We report here the longitudinal speed of sound and elastic constant C12 of 19 crystals that contain indium, as calculated at the PBE level in the unnamed code.

```
crystal             longitudinal speed of sound (km/s)  C12 (GPa)
Zr3InN4 (Pm-3m)                                  6.762     113.29
ScGaIn2O6 (P-6m2)                                6.488     144.77
YInO3 (R32)                                      6.081     123.18
GaInCu2O4 (P-3m1)                                5.526      78.71
GaInP2 (R3m)                                     5.198      39.15
LuInCu2O4 (P-3m1)                                4.974      64.42
GaInS3 (R-3)                                     4.929      68.89
ZnInTlO4 (R3m)                                   4.737     118.25
AlIn3As2P2 (R3m)                                 4.656      37.21
Ga2InAs2P (P3m1)                                 4.647      34.97
In3AsP2 (I-4m2)                                  4.373      23.38
TaInO3 (R32)                                     4.325      96.73
Al2GaInSb4 (P-4m2)                               4.092      17.55
AlIn2Sb2P (P3m1)                                 4.067      30.82
In2SbP (P3m1)                                    3.812      33.28
In2HgS4 (P-42m)                                  3.298      30.82
AgInTe2 (I-42d)                                  3.104      31.00
InAuSn2 (P-3m1)                                  2.570      36.90
InPb (R-3m)                                      2.325      31.35
```

Of the crystals considered, ScGaIn2O6 has the highest elastic constant C12, at 144.77 GPa, whereas Al2GaInSb4, at 17.55 GPa, has the lowest. A higher elastic constant C12 is, on the whole, accompanied by a higher longitudinal speed of sound.

This tendency is not without exceptions. InAuSn2 has a higher elastic constant C12 than In3AsP2 (36.90 GPa against 23.38 GPa), yet its longitudinal speed of sound is lower (2.570 km/s against 4.373 km/s). The same holds for InPb relative to Al2GaInSb4. Although the elastic constant C12 of InPb (31.35 GPa) is higher than that of Al2GaInSb4 (17.55 GPa), the longitudinal speed of sound of InPb (2.325 km/s) is lower than that of Al2GaInSb4 (4.092 km/s). Averaged over the 6 crystals that contain oxygen, the elastic constant C12 is 104.34 GPa. For the other crystals the mean is 40.66 GPa.